**Results for crystals of space group P3m1: minimum direct gaps**

Entries: 15 crystals of space group P3m1. Columns: minimum direct gaps, as calculated with revPBE in PySCF 2.15.1. Relaxation was done separately, with PBEsol, ahead of these calculations. Mean atomic mass comes from the formula alone, not from the calculations.

```
crystal,mean atomic mass (u),minimum direct gap (eV)
B3BiAs2,65.2,0.793
Al2GaP3,36.1,2.173
Al2SbAs,62.7,0.364
YAl3N4,28.2,2.720
AlGa2P3,43.2,2.006
Al2GaSb3,81.5,0.621
B3SbAs2,50.7,1.643
AlIn5N6,57.1,0.167
Al3As2P,43.6,2.201
ScAl3N4,22.7,3.131
AlGa5N6,38.3,2.241
Al3Ga3AsP5,43.3,1.472
LuAl3N4,39.0,3.042
GaAl3N4,25.8,3.447
GaIn2P3,65.4,0.645
```

- As a rule, though not without exceptions, a crystal with a higher mean atomic mass has a smaller minimum direct gap.
- Not every pair follows this. For GaIn2P3 the mean atomic mass is 65.4 u, for AlIn5N6 it is 57.1 u, yet the minimum direct gap of GaIn2P3, at 0.645 eV, is larger than the 0.167 eV of AlIn5N6.
- Averaged over the 6 crystals that contain nitrogen, the minimum direct gap is 2.458 eV, against 1.324 eV for the remaining ones.
- The minimum direct gap spans 0.167 eV (AlIn5N6) to 3.447 eV (GaAl3N4).